Calculated maximum shift of a host atom, maximum gap near the Fermi level and defect formation energy of point defects in crystals that contain lithium

We begin with a table of 10 point defects in crystals that contain lithium. It shows the maximum shift of a host atom, maximum gap near the Fermi level and defect formation energy of each crystal, calculated in the unnamed plane-wave code with PBEsol.

```json
[
  {"crystal": "Li5BrCl4", "crystal structure": "I4/mmm", "defect": "Br-on-Cl antisite (site 1 of 2), cell of 50 atoms", "max. shift of a host atom (Å)": 0.1, "max. gap near the Fermi level (eV)": 5.70, "defect formation energy (eV)": 0.5},
  {"crystal": "Li3Al2GaO6", "crystal structure": "C2/m", "defect": "Ga-on-Al antisite, cell of 48 atoms", "max. shift of a host atom (Å)": 0.1, "max. gap near the Fermi level (eV)": 5.06, "defect formation energy (eV)": 3.0},
  {"crystal": "Li2BrCl", "crystal structure": "P3m1", "defect": "Li interstitial, cell of 37 atoms", "max. shift of a host atom (Å)": 0.3, "max. gap near the Fermi level (eV)": 4.88, "defect formation energy (eV)": 1.7},
  {"crystal": "Li3AsO4", "crystal structure": "Pmn2_1", "defect": "O vacancy (site 3 of 3), cell of 31 atoms", "max. shift of a host atom (Å)": 0.3, "max. gap near the Fermi level (eV)": 3.47, "defect formation energy (eV)": 3.2},
  {"crystal": "Li3TaO4", "crystal structure": "Pmn2_1", "defect": "Ta interstitial, cell of 33 atoms", "max. shift of a host atom (Å)": 1.5, "max. gap near the Fermi level (eV)": 2.96, "defect formation energy (eV)": 5.7},
  {"crystal": "LiH", "crystal structure": "rock salt", "defect": "Li vacancy, cell of 53 atoms", "max. shift of a host atom (Å)": 0.1, "max. gap near the Fermi level (eV)": 2.84, "defect formation energy (eV)": 3.1},
  {"crystal": "Li2TaNbO6", "crystal structure": "R3", "defect": "Li-on-Ta antisite, cell of 40 atoms", "max. shift of a host atom (Å)": 0.2, "max. gap near the Fermi level (eV)": 2.79, "defect formation energy (eV)": 13.1},
  {"crystal": "LiGe2N3", "crystal structure": "Cmc2_1", "defect": "N vacancy (3-fold site), cell of 35 atoms", "max. shift of a host atom (Å)": 0.2, "max. gap near the Fermi level (eV)": 1.29, "defect formation energy (eV)": 3.1},
  {"crystal": "LiTa2AgO6", "crystal structure": "R3", "defect": "O vacancy (4-fold site), cell of 39 atoms", "max. shift of a host atom (Å)": 0.8, "max. gap near the Fermi level (eV)": 0.90, "defect formation energy (eV)": 4.9},
  {"crystal": "LiLa2FeO6", "crystal structure": "R-3", "defect": "La vacancy, cell of 39 atoms", "max. shift of a host atom (Å)": 0.2, "max. gap near the Fermi level (eV)": 0.68, "defect formation energy (eV)": 12.8}
]
```

When we compare defect formation energy and maximum gap near the Fermi level, we find that they tend to move in opposite directions: a higher defect formation energy mostly goes with a smaller maximum gap near the Fermi level. Not every crystal fits this picture. For the Ta interstitial in Li3TaO4 the defect formation energy is 5.7 eV, which is higher than the 3.1 eV of the N vacancy in LiGe2N3, but for the N vacancy in LiGe2N3 the maximum gap near the Fermi level is 1.29 eV, and that of the Ta interstitial in Li3TaO4, 2.96 eV, is larger. The maximum gap near the Fermi level ranges from 0.68 eV for the La vacancy in LiLa2FeO6 to 5.70 eV for the Br-on-Cl antisite in Li5BrCl4. All defects in this section are neutral. Their energies are given for atoms exchanged with the pure elements.